Table of crystals of four elements with their minimum optical phonon frequency and minimum direct gap

Here are 18 crystals of four elements with their minimum optical phonon frequency and minimum direct gap. The values come from LDA calculations run in the unnamed code.

```
crystal      structure  min. optical phonon at Γ (cm⁻¹)  minimum direct gap (eV)
SiGe2SnO8         Cmm2                            144.6                     2.06
BaSrZr2O6          R3m                           -153.3                     3.33
BaSrHf2O6          R3m                           -146.1                     3.65
BaTiAl2O6          R32                           -332.2                     1.66
YBiTeO2           I4mm                             68.1                     1.54
TaSn2BiO6         I4/m                           -195.2                     1.67
Mg2HgSeS2           Cm                             41.6                     1.50
SrBiAsO6          P312                            105.0                     1.94
ZrHfSi2O8        I-4m2                            127.8                     5.25
Zn2HgSeS2           Cm                             40.7                     0.69
CaTiSeO2          Pmm2                           -187.0                     1.45
Mg8Te2Se3S3       P3m1                             20.7                     1.31
SrCaSn2O6        I-42m                           -145.8                     2.38
Ba2YNbO6         Fm-3m                           -111.6                     3.08
Cs2TiI5Br         I4mm                             17.7                     0.64
Ba2ZrTiO6         P4mm                             91.1                     2.47
ZrTi2Pb3O9          Cm                             37.5                     2.42
Li2TaSbO6         C2/m                             31.1                     3.43
```

Of all the crystals listed, SiGe2SnO8 has the highest minimum optical phonon frequency and BaTiAl2O6 the lowest minimum optical phonon frequency: 144.6 cm⁻¹ and -332.2 cm⁻¹, respectively. In this set, knowing the minimum optical phonon frequency doesn't tell you much about the minimum direct gap. Split the table by whether the crystals contain barium: the 5 that do average -130.4 cm⁻¹ in minimum optical phonon frequency, the others 8.2 cm⁻¹.

If you see negative values among the phonon frequencies below, read them as imaginary frequencies. They tell you the structure isn't stable as it stands. One caveat: these calculations say nothing about whether every crystal here can be made, and some are purely hypothetical.